Crystals that contain boron and their calculated densities of states near the Fermi level

This table reports calculated densities of states near the Fermi level for 12 crystals that contain boron. The calculations were made with RPBE in GPAW. The structures used here had previously been relaxed with PBE. Unlike the other columns, the mean atomic mass was not calculated but derived from the formula of each crystal.

\begin{tabular}{lrrr}
\hline
crystal & structure & DOS within 0.2 eV of the Fermi level (states/eV per atom) & mean atomic mass (u) \\
\hline
Al3B5C & Amm2 & 0.17 & 16.3 \\
Al3SiB5 & Amm2 & 0.18 & 18.1 \\
Al3GeB5 & Amm2 & 0.19 & 23.1 \\
Cr3B4 & Immm & 0.67 & 28.5 \\
FeB & Pnma & 0.78 & 33.3 \\
FeCoNi2B4 & Pm & 0.44 & 34.4 \\
CoNiB2 & Amm2 & 0.53 & 34.8 \\
BSbP2 & R3m & 0.30 & 48.6 \\
Fe2BSb & P2\_1 & 0.64 & 61.1 \\
CoPtB2 & Amm2 & 0.45 & 68.9 \\
Zr4Mo2BN & P-3m1 & 0.88 & 72.7 \\
Hf4Mo2BN & P-3m1 & 0.95 & 116.3 \\
\hline
\end{tabular}

Of the crystals in the table, Hf4Mo2BN has the highest density of states near the Fermi level (0.95 states/eV per atom) and Al3B5C the lowest (0.17 states/eV per atom). Crystals with a higher mean atomic mass mostly have a higher density of states near the Fermi level as well. Compared with Cr3B4, BSbP2 has a higher mean atomic mass, 48.6 u against 28.5 u. Its density of states near the Fermi level, however, is lower: 0.30 states/eV per atom for BSbP2 and 0.67 states/eV per atom for Cr3B4. CoPtB2 and FeB form another exception. In my results the mean atomic mass of CoPtB2 is 68.9 u and that of FeB is 33.3 u, making it the higher mean atomic mass of the two. The density of states near the Fermi level of CoPtB2, however, is 0.45 states/eV per atom, which is lower than the 0.78 states/eV per atom found for FeB. The mean density of states near the Fermi level is 0.18 states/eV per atom for the 3 crystals that contain aluminium and 0.63 states/eV per atom for the others. Calculations of this kind do not show whether all of these crystals can be made, and some of them exist only on paper.